# Table: work function and density of states near the Fermi level of films with (11-20) faces

Calculated values of work function and density of states near the Fermi level for 12 films with (11-20) faces are given below. All runs used PBE in VASP. The calculations started from structures already relaxed with LDA.

| crystal | crystal structure | film | work function (eV) | DOS within 0.2 eV of the Fermi level (states/eV per atom) |
|---|---|---|---|---|
| ZnCu(11-20) | R-3m | 7.8 Å | 4.016 | 0.3 |
| GaInSb2(11-20) | R3m | 6.6 Å | 4.553 | 0.1 |
| NiPd(11-20) | R-3m | 7.9 Å | 4.674 | 1.6 |
| Si2GeC(11-20) | R3m | 6.6 Å | 4.491 | 0.3 |
| LaCo2Ge(11-20) | R-3m | 6.1 Å | 3.457 | 0.8 |
| BaSi2(11-20) | P6/mmm | 10.2 Å | 3.074 | 0.3 |
| WN(11-20) | WC type | 4.3 Å | 4.390 | 0.6 |
| InNi4Sb(11-20) | P-6m2 | 4.2 Å | 4.465 | 1.1 |
| Sn2AsI(11-20) | R-3m | 6.4 Å | 4.257 | 0.4 |
| AuSn(11-20) | NiAs type | 8.6 Å | 4.376 | 0.4 |
| ZnPd(11-20) | R-3m | 8.5 Å | 4.526 | 0.3 |
| TiWC2(11-20) | R-3m | 9.1 Å | 4.185 | 0.4 |

No clear relation between the work function and the density of states near the Fermi level was seen in this table.